Computed maximum atomic spin moments, crystals that contain oxygen

Given: the maximum atomic spin moments of 10 crystals that contain oxygen, as calculated with HISS in the unnamed plane-wave code. Before these calculations, the crystal structures were relaxed with r2SCAN. The mean atomic mass is not a calculated result. It follows from the formula.

```
crystal     structure  mean atomic mass (u)  max. spin moment of an atom (μB)
MnPbO2           Cmcm                 73.53                               3.2
Ba3IrO6          C2/m                 70.02                               1.6
VWO4           Pmn2_1                 49.80                               1.6
Ba2SrFe3O9      P-3m1                 44.92                               3.9
Cu4O3        I4_1/amd                 43.17                               0.8
BaSrFe6O8        Immm                 43.00                               3.5
SrYFe2O5       P4/mmm                 40.91                               4.0
NiAsO4         I4_1md                 32.94                               1.1
VO2              Pnma                 27.65                               0.9
Mg4NiO5          C2/m                 23.59                               1.8
```

The mean atomic mass gives no clear guide to the maximum atomic spin moment here. The 3 crystals that contain strontium have a mean maximum atomic spin moment of 3.8 μB, the others one of 1.6 μB. SrYFe2O5 has the largest maximum atomic spin moment in the table, 4.0 μB. Cu4O3 has the smallest maximum atomic spin moment, 0.8 μB. Cu4O3 and BaSrFe6O8 nearly match in mean atomic mass (43.17 u, 43.00 u). In maximum atomic spin moment they clearly do not (0.8 μB, 3.5 μB).